# Calculated density of states near the Fermi level and Fermi velocity of crystals of two elements

The table lists density of states near the Fermi level and Fermi velocity for 12 crystals of two elements, calculated with PBEsol in Elk 10.4.9. The mean atomic mass is not a calculated result but follows from the formula.

| crystal | mean atomic mass (u) | DOS within 0.2 eV of the Fermi level (states/eV per atom) | mean Fermi velocity (×10⁵ m/s) |
|---|---|---|---|
| Ta2W (Fmmm) | 182 | 0.9 | 5.70 |
| ZrHg3 (Cu3Au type) | 173 | 0.8 | 3.81 |
| IrRu2 (CdI2 type) | 131 | 0.9 | 5.98 |
| WSe3 (ReO3 type) | 105 | 0.7 | 5.96 |
| WN (rock salt) | 99 | 0.6 | 8.42 |
| NiPd (P4/mmm) | 83 | 1.6 | 2.77 |
| TiMo2 (Fmmm) | 80 | 1.0 | 4.68 |
| InC (P6_3/mmc) | 63 | 0.5 | 6.29 |
| CaGa2 (R-3m) | 60 | 0.5 | 6.79 |
| Li3Pb (Fm-3m) | 57 | 0.3 | 8.39 |
| LiPd (CsCl type) | 57 | 0.4 | 7.37 |
| LiPd (WC type) | 57 | 0.3 | 7.46 |

Crystals with a higher density of states near the Fermi level tend to have a lower Fermi velocity. An exception: WN has a higher density of states near the Fermi level than LiPd (CsCl type) (0.6 states/eV per atom against 0.4 states/eV per atom), yet its Fermi velocity is higher (8.42 ×10⁵ m/s against 7.37 ×10⁵ m/s). If the table is split, the 3 crystals that contain lithium come to a mean Fermi velocity of 7.74 ×10⁵ m/s, the rest to 5.60 ×10⁵ m/s.